### Calculated density and minimum optical phonon frequency of crystals that contain copper

For 6 crystals that contain copper, the density and minimum optical phonon frequency were calculated with optB88-vdW using SIESTA, and the results are collected in the table below.

\begin{tabular}{lrr}
\hline
crystal & density (g/cm³) & min. optical phonon at Γ (cm⁻¹) \\
\hline
CuSnO2 (P4mm) & 5.8 & 154.3 \\
CuBr (P4/nmm) & 5.4 & 62.2 \\
InCuSe2 (P-4m2) & 5.3 & 50.1 \\
GaCuSe2 (I-42d) & 5.2 & 45.1 \\
InCuBr4 (C2/m) & 4.9 & 37.2 \\
Cu3SbS4 (I-42m) & 4.5 & 61.4 \\
\hline
\end{tabular}

Crystals with a higher minimum optical phonon frequency generally have a higher density as well, although the trend is not without exceptions. For Cu3SbS4 and GaCuSe2 the pattern is reversed: Cu3SbS4 has the higher minimum optical phonon frequency (61.4 cm⁻¹ vs 45.1 cm⁻¹) but the lower density (4.5 g/cm³ vs 5.2 g/cm³). In terms of density, the extremes are CuSnO2 (5.8 g/cm³) and Cu3SbS4 (4.5 g/cm³).